Distance to the site's neighbours and change in volume per atom of point defects in crystals that contain tellurium

Here are 7 point defects in crystals that contain tellurium. We calculated their distance to the site's neighbours and change in volume per atom with PBEsol, using VASP.

```
crystal      crystal structure                                                               defect  mean distance to neighbours (Å)  change in volume (%)
Zn6TeSeS4                   R3                                           Ag-doped, cell of 24 atoms                           2.5318                   0.8
K4SnTe4                  P-43m                                                             6.25% As                           2.5645                  -0.7
ZnCdTeSe                  Pmm2                                                               25% In                           2.7826                   2.1
TeSe5                       P1                                                               10% Br                           2.9154                   2.1
Cd2HgTe2S                 P3m1                                           Br-doped, cell of 24 atoms                           2.9434                   0.8
MgTe                    I4/mmm  Ga-doped, +1.5% biaxial strain in the (001) plane, cell of 32 atoms                           2.9530                  -0.1
ZnCd2Hg2Te5                R3m                                           Sb-doped, cell of 30 atoms                           2.9884                   1.9
```

Sort by the distance to the site's neighbours and look at the change in volume per atom. It jumps around. No clear relation. There are 3 crystals here that contain cadmium. On average their distance to the site's neighbours is 2.9048 Å, against 2.7412 Å for the remaining ones.